For this report I calculated the minimum optical phonon frequency, maximum zone-centre phonon frequency without LO shift and volume per atom of 7 crystals of space group Pm-3m, using SevenNet-l3i5 in SevenNet, and the results are gathered in the table below.

```
crystal	min. optical phonon at Γ (cm⁻¹)	max. phonon at Γ, no LO shift (cm⁻¹)	volume per atom (Å³)
Mn3AlC	137.92	763.4	11.04
BaB6	186.81	1088.7	11.19
ScRh3C	100.47	339.3	13.84
Ti3AlN	171.04	507.8	14.09
Sc3ZnO	-36.25	350.3	16.84
Sc3AlC	170.41	397.4	18.37
La3InN	45.92	149.7	27.20
```

La3InN comes out with the largest volume per atom in the table, 27.20 Å³, whilst Mn3AlC has the smallest volume per atom, 11.04 Å³. Broadly speaking, the maximum zone-centre phonon frequency without LO shift falls as the volume per atom rises, though there are some exceptions. Sc3AlC and ScRh3C are a case where the tendency fails, since Sc3AlC has the larger volume per atom (18.37 Å³ compared with 13.84 Å³) but a maximum zone-centre phonon frequency without LO shift that is higher (397.4 cm⁻¹ compared with 339.3 cm⁻¹).

Any negative entry among the phonon frequencies listed here represents an imaginary frequency, and this shows that the structure is unstable in its present form.